### Table of calculated surface energy and density of states near the Fermi level for films with (100) faces

Listed below are the surface energy and density of states near the Fermi level of 10 films with (100) faces, as calculated with PBEsol using VASP 6.6.1.

| crystal | crystal structure | film | surface energy (J/m²) | DOS within 0.2 eV of the Fermi level (states/eV per atom) |
|---|---|---|---|---|
| TiTa(100) | Cmmm | 6.5 Å | 2.3 | 1.4 |
| TiGe2(100) | Fddd | 5.0 Å | 1.6 | 0.7 |
| CoCu(100) | C2/m | 10.1 Å | 2.0 | 1.0 |
| TiNi4W(100) | C2/m | 7.7 Å | 2.9 | 1.1 |
| ZrWTe8(100) | P422 | 13.0 Å | 0.2 | 0.6 |
| Ni5Pd(100) | C2/m | 15.1 Å | 2.4 | 1.7 |
| TaPt3(100) | Pmmn | 4.6 Å | 2.1 | 0.9 |
| Cu2Pt(100) | I4/mmm | 5.5 Å | 2.0 | 0.7 |
| Al3Cu4(100) | C2/m | 8.4 Å | 1.5 | 0.3 |
| Al6Ag(100) | C2/m | 8.7 Å | 1.2 | 0.4 |

The density of states near the Fermi level is highest for Ni5Pd(100) (1.7 states/eV per atom) and lowest for Al3Cu4(100) (0.3 states/eV per atom). In general, a higher surface energy is accompanied by a higher density of states near the Fermi level. An exception to this trend is Al3Cu4(100): its surface energy is higher than that of ZrWTe8(100) (1.5 J/m² vs 0.2 J/m²), yet its density of states near the Fermi level is lower (0.3 states/eV per atom vs 0.6 states/eV per atom).